The following table contains the calculated maximum zone-centre phonon frequency without LO shift, volume per atom and density for 8 crystals that contain iodine. All values were obtained with PET-MAD-S 1.6 in UPET.

| crystal | max. phonon at Γ, no LO shift (cm⁻¹) | volume per atom (Å³) | density (g/cm³) |
|---|---|---|---|
| CsRbInAgI6 (F-43m) | 130 | 41.28 | 4.837 |
| Mg2AsI (R3m) | 358 | 31.95 | 3.255 |
| MgScS2I (I-4m2) | 360 | 26.82 | 3.223 |
| NaSnIBr2 (P4/mmm) | 77 | 41.00 | 3.470 |
| KSnI3 (cubic perovskite) | 63 | 47.35 | 3.777 |
| MgInTe2I (P2/m) | 269 | 33.23 | 5.209 |
| GeSb2P2I2 (R3m) | 313 | 27.51 | 5.450 |
| KSr2AsI2 (P-6m2) | 173 | 38.11 | 3.944 |

Of the crystals in the table, MgScS2I had the highest maximum zone-centre phonon frequency without LO shift (360 cm⁻¹) and KSnI3 the lowest maximum zone-centre phonon frequency without LO shift (63 cm⁻¹). When the crystals were compared pairwise, the one with the higher maximum zone-centre phonon frequency without LO shift usually had the smaller volume per atom. An exception was CsRbInAgI6, whose maximum zone-centre phonon frequency without LO shift of 130 cm⁻¹ exceeded the 77 cm⁻¹ of NaSnIBr2, while its volume per atom of 41.28 Å³ was larger than the 41.00 Å³ of NaSnIBr2. Averaged over the 3 crystals that contain magnesium, the maximum zone-centre phonon frequency without LO shift was 329 cm⁻¹, whereas the average over the rest was 151 cm⁻¹.